Change in volume per atom and distance to the site's neighbours of point defects in crystals that contain cobalt

For this part of the report, 14 point defects in crystals that contain cobalt were calculated with SevenNet-0 in SevenNet, and their change in volume per atom and distance to the site's neighbours are given in the table.

```
crystal,crystal structure,defect,change in volume (%),mean distance to neighbours (Å)
Zn2Co3O8,P6_3mc,"Mg-doped, cell of 26 atoms",-0.4,1.957
CoTe2,Pnnm,25% Ni,1.1,2.623
YCo5,P6/mmm,6.67% Cu,0.2,2.460
Fe3Co2Ni,P4/mmm,"8.33% Cu, −3% biaxial strain in the (001) plane",1.6,2.505
CoNi2PdSi4,Pm,25% Pt,2.9,2.443
FeCoNiPt,Pmmm,12.5% Cu,1.0,2.606
ThCo2Si2,I4/mmm,"Ga-doped, cell of 25 atoms",1.0,2.462
CoCu5,P-3m1,20% Pd,6.4,2.647
CoNiPt,P3m1,11.1% Pd,1.1,2.653
CoCO3,R-3c,12.5% B,-0.2,1.382
CoNi2Cu3,P3m1,25% Ga,4.5,2.618
Co3Ge2,P-6m2,"Sn-doped, cell of 30 atoms",2.8,2.678
Fe3Co4Ni5,Pm,20% Au,5.6,2.610
HfCoNiSi2,I-4m2,"Fe-doped, cell of 25 atoms",0.1,2.244
```

I found that a larger distance to the site's neighbours usually went together with a larger change in volume per atom. FeCoNiPt with 12.5% Cu and CoNi2PdSi4 with 25% Pt went against this. With 2.606 Å, FeCoNiPt with 12.5% Cu had a larger distance to the site's neighbours than CoNi2PdSi4 with 25% Pt, which had 2.443 Å. Even so, the change in volume per atom of FeCoNiPt with 12.5% Cu, 1.0 %, was smaller than that of CoNi2PdSi4 with 25% Pt, 2.9 %.

At the top end, the distance to the site's neighbours of Sn-doped Co3Ge2 was 2.678 Å. At the bottom end was CoCO3 with 12.5% B, with a distance to the site's neighbours of 1.382 Å. With a distance to the site's neighbours of 2.647 Å, CoCu5 with 20% Pd was almost level with Sn-doped Co3Ge2, which had 2.678 Å. The change in volume per atom of the two, however, was 6.4 % and 2.8 %, a clear difference.